We begin with a table of 9 point defects in crystals that contain tungsten. It shows the density of states near the Fermi level, change in volume per atom and distance to the site's neighbours of each crystal, calculated in the unnamed code with rVV10.

```
crystal    crystal structure                      defect  DOS within 0.4 eV of the Fermi level (states/eV per atom)  change in volume (%)  mean distance to neighbours (Å)
WMoTe4                P2_1/m  Bi-doped, cell of 24 atoms                                                       0.45                   3.6                             3.11
ReW3SeS7                P3m1  Te-doped, cell of 36 atoms                                                       0.23                   2.0                             2.76
WMoSn2S8                Pmm2  Sb-doped, cell of 24 atoms                                                       0.35                   0.3                             2.75
Ta2W2TeS7               P3m1  Al-doped, cell of 48 atoms                                                       0.45                   0.5                             2.71
TaWSe3S                 P3m1  Sb-doped, cell of 24 atoms                                                       0.48                   4.1                             2.71
V3WTe4S4                P3m1                     6.25% I                                                       0.53                   0.2                             2.71
NbWSe4                 P-6m2  Mo-doped, cell of 24 atoms                                                       0.41                   0.0                             2.59
NbWS4                  P-6m2  Ta-doped, cell of 24 atoms                                                       0.36                   0.1                             2.48
W2N3                P6_3/mmc  Cr-doped, cell of 40 atoms                                                       0.43                  -0.9                             2.10
```

The change in volume per atom ranges from -0.9 % for Cr-doped W2N3 to 4.1 % for Sb-doped TaWSe3S. Broadly speaking, the change in volume per atom increases with the distance to the site's neighbours in this set, so that a larger distance to the site's neighbours generally means a larger change in volume per atom.

The tendency does not hold for every pair. Compare Te-doped ReW3SeS7 and Sb-doped TaWSe3S: Te-doped ReW3SeS7 has the larger distance to the site's neighbours (2.76 Å against 2.71 Å), while its change in volume per atom is smaller (2.0 % against 4.1 %). A similar distance to the site's neighbours does not imply a similar change in volume per atom, as Sb-doped WMoSn2S8 (2.75 Å, 0.3 %) and Sb-doped TaWSe3S (2.71 Å, 4.1 %) show.